## Elastic constant C44 and Poisson's ratio of crystals of space group P3m1 that contain nitrogen

The table below lists the elastic constant C44 and Poisson's ratio of 14 crystals of space group P3m1 that contain nitrogen, which I calculated with MACE-MPA-0 in MACE 0.3.16.

| crystal | C44 (GPa) | Poisson's ratio |
|---|---|---|
| TaCrWN3 | 90.4 | 0.32 |
| Ti4WMo3C4N4 | 26.3 | 0.38 |
| MnSnSbN | 4.5 | 0.42 |
| Mg4SiSn3N8 | 59.1 | 0.30 |
| In4SbAsN2 | 9.5 | 0.40 |
| TiNbMo2N4 | 145.2 | 0.29 |
| In6AsP2N3 | 20.2 | 0.34 |
| MgSiN2 | 25.2 | 0.36 |
| TaNb4CrN6 | 34.8 | 0.36 |
| ScGaN2 | 35.0 | 0.32 |
| MgGePN | 30.1 | 0.32 |
| MgGeAsN | 23.0 | 0.30 |
| GaIn3As2N2 | 26.8 | 0.32 |
| TaMo5N6 | 14.3 | 0.43 |

The Poisson's ratio ranged from 0.29 for TiNbMo2N4 up to 0.43 for TaMo5N6. The elastic constant C44 and the Poisson's ratio tended to move in opposite directions: where the elastic constant C44 was higher, the Poisson's ratio was mostly lower. This did not hold for TaNb4CrN6 compared with MgGeAsN. With a higher elastic constant C44 of 34.8 GPa against 23.0 GPa, TaNb4CrN6 still had a higher Poisson's ratio, 0.36 against 0.30. Another exception was Ti4WMo3C4N4. Its elastic constant C44 of 26.3 GPa was higher than the 20.2 GPa of In6AsP2N3, but its Poisson's ratio, 0.38, was higher than the 0.34 of In6AsP2N3.